Computed density of states near the Fermi level and work function for films that contain niobium

Below are 16 films that contain niobium with their density of states near the Fermi level and work function. All values were calculated with PW91 using VASP. The structures used here come from an earlier relaxation with PBEsol.

```
crystal         crystal structure                     film  DOS within 0.2 eV of the Fermi level (states/eV per atom)  work function (eV)
Nb2CN(11-20)                 P3m1                    6.5 Å                                                      0.535                3.79
TiNbCu2(100)                 P2/m                    9.6 Å                                                      1.105                3.82
Ta2NbC3(10-11)              P-62m                   10.0 Å                                                      0.380                4.76
TiNbGe4(110)                 F222                    8.6 Å                                                      0.679                4.11
Ta3Nb2V(010)                    –   14 Å, V at the surface                                                      1.497                4.50
TiNbGe2(010)                 Cmmm                    7.0 Å                                                      0.772                3.99
NbIrSi(100)                  Pnma                    9.6 Å                                                      0.499                4.83
NbSi2(0001)                P6_222                    8.8 Å                                                      0.770                4.01
TiTa3Nb2(010)                   –  14 Å, Ti at the surface                                                      1.520                4.55
TaNb(010)                       –  14 Å, Nb at the surface                                                      1.294                4.65
NbN(11-20)                WC type                   13.2 Å                                                      0.390                4.12
TiNbSi4(110)                 F222                    8.3 Å                                                      0.476                4.23
TaNbC2(11-20)               P-6m2                    6.1 Å                                                      0.459                3.82
HfTa3Nb2(010)                   –  14 Å, Hf at the surface                                                      1.421                4.58
Nb2GaRh(110)                 Pmmm                    4.6 Å                                                      1.139                4.63
ZrNbN2(11-20)               P-6m2                    9.1 Å                                                      0.554                3.81
```

In this table, the density of states near the Fermi level and the work function don't seem to be related in any clear way. The 3 crystals that contain nitrogen have a mean work function of 3.91 eV, the others one of 4.34 eV. At 4.83 eV, the work function of NbIrSi(100) is the largest work function here. The smallest work function is that of Nb2CN(11-20), at 3.79 eV.